The table listed the heat capacity at 300 K, Poisson's ratio and linear thermal expansion coefficient at 300 K of 9 crystals of space group R3 that contain oxygen, calculated with PET-OMAD-S in UPET 0.3.1. Some of these crystals exist only on paper, and calculations of this kind did not show whether all of them can be made.

```
crystal,isobaric heat capacity at 300 K (J/(K·mol of atoms)),Poisson's ratio,linear thermal expansion at 300 K (×10⁻⁶/K)
TiCd2SnO6,20.3,0.37,9.2
MgCdGe2O6,18.9,0.31,8.0
MgZnGe2O6,18.5,0.30,7.5
NaLiNb2O6,19.9,0.30,20.2
AlGa3O6,18.4,0.29,7.0
Mg2TiSnO6,19.0,0.28,7.8
Mg2TiSiO6,17.6,0.27,7.3
Al3GaO6,17.0,0.26,6.3
Mg2SiGeO6,17.2,0.26,7.1
```

Crystals with a higher heat capacity at 300 K tended to have a higher Poisson's ratio as well. An exception was Mg2TiSnO6: its heat capacity at 300 K of 19.0 J/(K·mol of atoms) was higher than the 18.5 J/(K·mol of atoms) of MgZnGe2O6, yet its Poisson's ratio, 0.28, was lower than that of MgZnGe2O6, 0.30.